### Values of Fermi velocity and density of states near the Fermi level in crystals that contain tellurium

This entry gives the calculated Fermi velocity and density of states near the Fermi level for 10 crystals that contain tellurium, obtained with LDA in FLEUR. The calculations use crystal structures relaxed beforehand with another method, PBEsol. The formula of each crystal fixes its mean atomic mass, so this column is not a calculated result.

| crystal | structure | mean Fermi velocity (×10⁵ m/s) | DOS within 0.2 eV of the Fermi level (states/eV per atom) | mean atomic mass (u) |
|---|---|---|---|---|
| HgSnTeS | P4/mmm | 7.1 | 0.38 | 120 |
| GaTlTeSe | P4mm | 6.5 | 0.41 | 120 |
| Fe2TeSe | P-6m2 | 2.8 | 1.00 | 80 |
| HgSnTeSe | Pmm2 | 6.8 | 0.23 | 131 |
| Cd2TeSe | P-6m2 | 4.2 | 0.18 | 108 |
| TlSbTe2 | P4/mmm | 7.5 | 0.58 | 145 |
| PdTe2 | CdI2 type | 6.6 | 0.48 | 121 |
| Eu2TeS | P4/mmm | 0.6 | 1.98 | 116 |
| HgTe | I-4m2 | 10.9 | 0.39 | 164 |
| Cd2TeS | P4/mmm | 5.3 | 0.27 | 96 |

HgTe shows the highest Fermi velocity in the table, at 10.9 ×10⁵ m/s, while Eu2TeS shows the lowest Fermi velocity, at 0.6 ×10⁵ m/s. Crystals with a higher mean atomic mass tend to have a higher Fermi velocity as well, though not in every case. Compared with Cd2TeS, Eu2TeS has a higher mean atomic mass (116 u against 96 u) and still a Fermi velocity that is lower (0.6 ×10⁵ m/s against 5.3 ×10⁵ m/s). A mean Fermi velocity of 8.3 ×10⁵ m/s holds for the 3 crystals that contain mercury, against 4.8 ×10⁵ m/s for the rest.